Crystals of space group R3m that contain oxygen: minimum direct gaps

For 13 crystals of space group R3m that contain oxygen, the table gives the minimum direct gaps as calculated with PBE in CP2K. Before these calculations, the structures had been relaxed with another method, PBEsol. One column is not a calculated result: the mean atomic mass, which is fixed by the formula.

```
crystal      minimum direct gap (eV)  mean atomic mass (u)
ScAlMgO4                         4.4                 22.89
BaSr2TiCrO8                      1.4                 41.57
InGaZnO4                         1.2                 44.85
BaSr2TiMoO8                      2.9                 44.95
BaTiO3                           2.7                 46.64
BaAlInO4                         2.2                 49.02
BaSrZr2O6                        3.3                 50.34
BaSr2TiWO8                       3.6                 51.71
CaZr2PbO6                        3.9                 52.57
PbTiO3                           2.2                 60.61
YAgSO                            1.3                 61.21
ZrTiPb2O6                        2.7                 64.95
TiSnPb2O6                        2.6                 67.70
```

ScAlMgO4 has the largest minimum direct gap in the table, 4.4 eV, and InGaZnO4 the smallest, 1.2 eV. For these crystals, the mean atomic mass does not follow the minimum direct gap in any clear way. For BaSr2TiCrO8 1.4 eV, BaSr2TiMoO8 2.9 eV, BaSr2TiWO8 3.6 eV, where a single element moves down its group, the minimum direct gap rises every time.